Table of shear modulus, effective hole mass, elastic constant C44 and longitudinal speed of sound for crystals of space group P3m1

Calculations with PBEsol in the unnamed code give the shear modulus, effective hole mass, elastic constant C44 and longitudinal speed of sound listed below for 14 crystals of space group P3m1.

<table>
<tr><th>crystal</th><th>shear modulus (GPa)</th><th>hole mass (mₑ)</th><th>C44 (GPa)</th><th>longitudinal speed of sound (km/s)</th></tr>
<tr><td>Si7SnC8</td><td>162</td><td>0.61</td><td>132</td><td>10.44</td></tr>
<tr><td>SiSnC2</td><td>117</td><td>0.51</td><td>92</td><td>7.74</td></tr>
<tr><td>YSc3Al4In4N12</td><td>117</td><td>0.71</td><td>106</td><td>7.72</td></tr>
<tr><td>YScInN3</td><td>105</td><td>0.59</td><td>89</td><td>7.15</td></tr>
<tr><td>Ga2BSbAs2</td><td>52</td><td>0.13</td><td>45</td><td>5.15</td></tr>
<tr><td>AlGa5As2P4</td><td>46</td><td>0.20</td><td>40</td><td>5.65</td></tr>
<tr><td>Al3SbAs2</td><td>35</td><td>0.23</td><td>31</td><td>5.32</td></tr>
<tr><td>Ge3TeSeS</td><td>29</td><td>0.13</td><td>34</td><td>3.93</td></tr>
<tr><td>Zn4Te2SeS</td><td>26</td><td>0.22</td><td>22</td><td>4.16</td></tr>
<tr><td>Zn6Te3Se2S</td><td>26</td><td>0.24</td><td>21</td><td>4.10</td></tr>
<tr><td>Zn2TeSe</td><td>25</td><td>0.21</td><td>21</td><td>4.01</td></tr>
<tr><td>InAlSb2</td><td>24</td><td>0.08</td><td>19</td><td>3.98</td></tr>
<tr><td>Mg2ZnCdS4</td><td>19</td><td>0.57</td><td>16</td><td>5.16</td></tr>
<tr><td>MgCd5Se3S3</td><td>16</td><td>0.30</td><td>14</td><td>3.98</td></tr>
</table>

Crystals with a higher elastic constant C44 tend to have a higher shear modulus as well. The tendency does not hold for every pair. For Ge3TeSeS, the elastic constant C44 is higher than for Al3SbAs2 (34 GPa and 31 GPa), but the shear modulus is lower (29 GPa and 35 GPa). Of all crystals listed, Si7SnC8 has the highest shear modulus (162 GPa), while MgCd5Se3S3 has the lowest (16 GPa).